Below are the lattice parameter c, formation energy and mean nearest-neighbour distance of 11 crystals of space group P2/c. They come from r2SCAN+D3(BJ) calculations in VASP 6.6.1.

| crystal | c (Å) | formation energy (eV/atom) | mean nearest-neighbour distance (Å) |
|---|---|---|---|
| Hg2TeO4 | 8.12 | -0.6604 | 1.961 |
| Cu2SO4 | 8.21 | -0.9117 | 1.614 |
| Hg2SO4 | 8.37 | -1.1035 | 1.688 |
| SnCl4 | 6.18 | -1.1403 | 2.396 |
| Zn2SO4 | 8.07 | -1.3326 | 1.648 |
| ZrI4 | 7.10 | -1.3647 | 2.781 |
| Mg2SO4 | 8.07 | -1.7049 | 1.639 |
| HfBr4 | 6.52 | -1.8213 | 2.524 |
| ZrBr4 | 6.57 | -1.8229 | 2.550 |
| ZrCl4 | 6.22 | -2.1355 | 2.393 |
| HfCl4 | 6.17 | -2.1605 | 2.368 |

A trend links the two properties. When the lattice parameter c is larger, the formation energy is usually higher as well. An exception is Mg2SO4. Its lattice parameter c of 8.07 Å is larger than the 6.18 Å of SnCl4. Its formation energy of -1.7049 eV/atom is lower than the -1.1403 eV/atom of SnCl4.